Results for crystals that contain tin: mean nearest-neighbour distance and formation energy

For 17 crystals that contain tin, the mean nearest-neighbour distance and formation energy were calculated with SevenNet-0 in SevenNet and are given below. The mean atomic mass follows directly from the composition and is not a calculated quantity.

| crystal | mean nearest-neighbour distance (Å) | formation energy (eV/atom) | mean atomic mass (u) |
|---|---|---|---|
| Ge3Sn2Pb3 (Pm) | 2.76 | 0.20 | 134.6 |
| Si14GeSn (Amm2) | 2.38 | 0.02 | 36.5 |
| SnP (rock salt) | 2.80 | -0.05 | 74.8 |
| CuAuSn2 (Pnnm) | 2.72 | -0.11 | 124.5 |
| Sn2TeS (R-3m) | 3.01 | -0.35 | 99.3 |
| Sn8Te3Se3S2 (Pmm2) | 2.87 | -0.36 | 102.1 |
| SnPb3Te2Se2 (Pm) | 3.05 | -0.46 | 144.2 |
| Rb2SnI6 (Fm-3m) | 3.20 | -1.04 | 116.8 |
| GeSnO3 (Amm2) | 1.98 | -1.27 | 47.9 |
| Rb2SnBr6 (Fm-3m) | 2.92 | -1.35 | 85.5 |
| SiSn3O8 (P3) | 1.81 | -1.69 | 42.7 |
| TiSnPb2O6 (Pmm2) | 2.07 | -1.88 | 67.7 |
| MgSn2O5 (Cmcm) | 2.05 | -1.93 | 42.7 |
| TiGeSn2O8 (Cmm2) | 1.97 | -2.00 | 40.5 |
| HfSnO4 (P-42_1m) | 2.09 | -2.61 | 60.2 |
| Sr2TiSnO6 (I4/m) | 2.12 | -2.72 | 43.8 |
| Hf3SnO8 (Cmmm) | 2.20 | -2.98 | 65.2 |

Of all entries, the mean nearest-neighbour distance is largest for Rb2SnI6, at 3.20 Å, and smallest for SiSn3O8, at 1.81 Å. The mean atomic mass follows the mean nearest-neighbour distance in most cases: a larger mean nearest-neighbour distance, a higher mean atomic mass. Si14GeSn and GeSnO3 do not follow this: Si14GeSn has the larger mean nearest-neighbour distance (2.38 Å against 1.98 Å), but its mean atomic mass is lower (36.5 u against 47.9 u).